Below are 14 point defects in crystals that contain tin. The columns give their distance to the site's neighbours and change in volume per atom. These values come from PET-OMAD-S calculations in UPET.

| crystal | crystal structure | defect | mean distance to neighbours (Å) | change in volume (%) |
|---|---|---|---|---|
| NbSnS2 | P6_3/mmc | 25% O | 2.1908 | −9.1 |
| Si5Sn7 | P3m1 | 14.3% Al | 2.6617 | −3.7 |
| SnPb2S3 | P2_1/m | Cu-doped, cell of 24 atoms | 2.7363 | −1.7 |
| Si3Ge2Sn | P3m1 | P-doped, cell of 36 atoms | 2.4441 | −0.4 |
| Rh3Sn2S2 | R-3m | P-doped, cell of 28 atoms | 2.2797 | −0.3 |
| CuAu5Sn6 | P-3m1 | 6.67% Zn | 2.7804 | −0.2 |
| Si5Sn3 | R3m | 20% P | 2.5127 | −0.2 |
| SnPbSeS | R3m | Bi-doped, cell of 28 atoms | 2.9045 | 0.0 |
| Ti2SnC | P6_3/mmc | 6.25% Ta | 2.1462 | 0.3 |
| Cu5AuSn2 | Amm2 | 12.5% Pb | 2.8579 | 1.1 |
| Sn3Te2S | P-3m1 | I-doped, cell of 24 atoms | 3.2482 | 1.4 |
| Si5GeSn2 | Cm | 20% Al | 2.5176 | 2.4 |
| Mg4SiSnO8 | F-43m | Cd-doped, cell of 28 atoms | 2.2410 | 3.0 |
| SiGe2Sn | Pm | Bi-doped, cell of 24 atoms | 2.7332 | 4.1 |

Knowing the distance to the site's neighbours does not help to predict the change in volume per atom for these crystals. Of all crystals here, I-doped Sn3Te2S has the largest distance to the site's neighbours. Its value is 3.2482 Å. The smallest distance to the site's neighbours is that of Ti2SnC with 6.25% Ta, at 2.1462 Å.